## Tin-doped crystals, calculated substitution energy and distance to the site's neighbours

UPET 0.3.1 calculations with PET-MAD-S 1.6 give the substitution energy and distance to the site's neighbours listed here for 10 tin-doped crystals.

| crystal | crystal structure | defect | substitution energy (eV) | mean distance to neighbours (Å) |
|---|---|---|---|---|
| GaAs | NiAs type | Sn-doped, cell of 36 atoms | 0.207 | 2.7765 |
| GaInSbAs | R3m | Sn-doped, cell of 28 atoms | 0.380 | 2.7324 |
| LaBiI2O2 | – | Sn-doped, sheet, cell of 24 atoms | 0.389 | 2.4025 |
| Ti3Sb | Pm-3n | Sn-doped, cell of 32 atoms | 0.622 | 2.9189 |
| AlIn2SbAs2 | Imm2 | Sn-doped, cell of 30 atoms | 0.628 | 2.6447 |
| AlGaIn2As4 | Pmm2 | Sn-doped, cell of 32 atoms | 0.670 | 2.6314 |
| Ga3AsP2 | Cmc2_1 | Sn-doped, cell of 24 atoms | 1.092 | 2.5280 |
| GaN | zinc blende | Sn-doped, cell of 32 atoms | 1.616 | 2.0507 |
| WMo7N8 | Pmm2 | Sn-doped, cell of 32 atoms | 3.135 | 2.4116 |
| HfTiN2 | P-6m2 | Sn-doped, cell of 36 atoms | 6.444 | 2.2046 |

A smaller distance to the site's neighbours is mostly found in crystals whose substitution energy is higher. An exception: Sn-doped AlGaIn2As4 has a higher substitution energy than Sn-doped LaBiI2O2 (0.670 eV against 0.389 eV), while its distance to the site's neighbours is larger (2.6314 Å against 2.4025 Å). Energies are given for neutral defects, taking the pure elements as the source and sink of atoms.